Computed mean nearest-neighbour distance and energy above the bulk in sheets that contain hafnium

I ran MACE-MPA-0+D3(BJ) calculations in MACE for 8 sheets that contain hafnium, and the table gives the resulting mean nearest-neighbour distance and energy above the bulk.

| crystal | form | mean nearest-neighbour distance (Å) | energy above the bulk (J/m²) |
|---|---|---|---|
| ZrHf2Se6 | 2 layers | 2.669 | 0.462 |
| HfSe2 | single layer | 2.680 | 0.438 |
| HfTe5 | 2 layers | 2.888 | 0.436 |
| Hf2SeS3 | 2 layers | 2.555 | 0.412 |
| Hf3SnSe2S6 | single layer | 2.575 | 0.409 |
| HfS2 | 4 layers | 2.537 | 0.374 |
| HfNCl | single layer | 2.316 | 0.369 |
| Hf2BrN2Cl | single layer | 2.345 | 0.294 |

Of all the crystals in the table, ZrHf2Se6 came out with the highest energy above the bulk, 0.462 J/m², while Hf2BrN2Cl came out with the lowest energy above the bulk, 0.294 J/m². Crystals with a larger mean nearest-neighbour distance mostly had a higher energy above the bulk as well. HfTe5 and ZrHf2Se6 did not fit this. The mean nearest-neighbour distance of HfTe5 was larger (2.888 Å against 2.669 Å), but its energy above the bulk was lower, 0.436 J/m² against 0.462 J/m². I split the table into the 4 crystals that contain selenium and the remainder. The mean energy above the bulk was 0.430 J/m² for the first group and 0.368 J/m² for the second.